**Table of density, mean nearest-neighbour distance and formation energy: crystals that contain calcium**

The density, mean nearest-neighbour distance and formation energy below were calculated for 12 crystals that contain calcium with PET-OMat-S, using UPET.

\begin{tabular}{lrrr}
\hline
crystal & density (g/cm³) & mean nearest-neighbour distance (Å) & formation energy (eV/atom) \\
\hline
SrCaMg4 (P6\_3mc) & 2.1 & 3.31 & -0.104 \\
Ca2AgGe (Amm2) & 4.2 & 2.99 & -0.445 \\
CaCuBi (Pnma) & 7.1 & 2.88 & -0.449 \\
CaMgSi2P4 (I-4) & 2.4 & 2.36 & -0.512 \\
Ca3TeC (Pm-3m) & 3.4 & 2.72 & -0.568 \\
CaCu2P2 (I4/mmm) & 4.8 & 2.48 & -0.587 \\
CaMgScGe2 (Cmmm) & 3.9 & 2.76 & -0.589 \\
Ca3GeP (Pm-3m) & 2.4 & 2.92 & -0.595 \\
CaCuSb (P6\_3/mmc) & 5.3 & 2.82 & -0.655 \\
Ca2ZnTe3 (P6\_322) & 4.8 & 3.11 & -1.055 \\
Ca2Hf2SnCl5 (Immm) & 5.0 & 2.72 & -1.450 \\
CaCl2 (Pnnm) & 2.1 & 2.76 & -2.589 \\
\hline
\end{tabular}

No clear link between formation energy and mean nearest-neighbour distance appears here. The formation energy is highest for SrCaMg4, at −0.104 eV/atom, and lowest for CaCl2, at −2.589 eV/atom.